### Calculated ionisation energy, electron affinity and band gap of films that contain strontium

The table below gives the ionisation energy, electron affinity and band gap of 14 films that contain strontium, as calculated with PBE0@PBE in GPAW. The crystal structures had previously been relaxed with PBEsol, and these calculations were made on the relaxed structures.

| crystal | crystal structure | film | ionisation energy (eV) | electron affinity (eV) | band gap (eV) |
|---|---|---|---|---|---|
| SrLi4P2(10-10) | R-3m | 6.1 Å | 3.81 | 2.465 | 1.35 |
| NaSrAs(10-10) | P-62m | 13.5 Å | 3.56 | 1.869 | 1.69 |
| BaSrTe2(110) | – | 10 Å, Sr at the surface | 5.22 | 2.101 | 3.12 |
| Sr2MgH6(10-10) | P-3m1 | 14.1 Å | 3.83 | 0.707 | 3.13 |
| SrSnS3(010) | Pnma | 5.8 Å | 7.22 | 3.882 | 3.34 |
| Sr2SO(11-20) | R-3m | 5.9 Å | 5.06 | 1.712 | 3.35 |
| BaSrO2(110) | P4/mmm | 10.7 Å | 4.62 | 0.684 | 3.93 |
| SrCaO4(100) | I422 | 7.3 Å | 5.34 | 0.690 | 4.65 |
| Sr2MgB2O6(100) | C2/m | 3.9 Å | 5.82 | 0.936 | 4.89 |
| Sr2ZnWO6(010) | P2_1/c | 8.4 Å | 7.53 | 2.638 | 4.89 |
| SrMgO2(001) | Pnma | 16.3 Å | 7.16 | 2.006 | 5.15 |
| BaSrH2Cl2(100) | – | 9 Å, Sr at the surface | 6.73 | 0.849 | 5.89 |
| SrF2(111) | fluorite | 10.0 Å | 9.91 | 0.717 | 9.19 |
| SrCaF4(101) | P4/mmm | 12.9 Å | 9.96 | 0.727 | 9.23 |

The highest ionisation energy in the table belongs to SrCaF4(101) (9.96 eV). The lowest is that of NaSrAs(10-10) (3.56 eV). As a rule, the band gap and the ionisation energy rise together in this table, although individual crystals may depart from this.

Compare SrCaO4(100) and SrSnS3(010): the band gap is larger for SrCaO4(100) (4.65 eV against 3.34 eV), whereas the ionisation energy of SrCaO4(100) is lower (5.34 eV against 7.22 eV). This does not follow the tendency. A further exception is found in BaSrH2Cl2(100) and Sr2ZnWO6(010): BaSrH2Cl2(100) has the larger band gap (5.89 eV against 4.89 eV), yet its ionisation energy (6.73 eV) is lower than that of Sr2ZnWO6(010) (7.53 eV).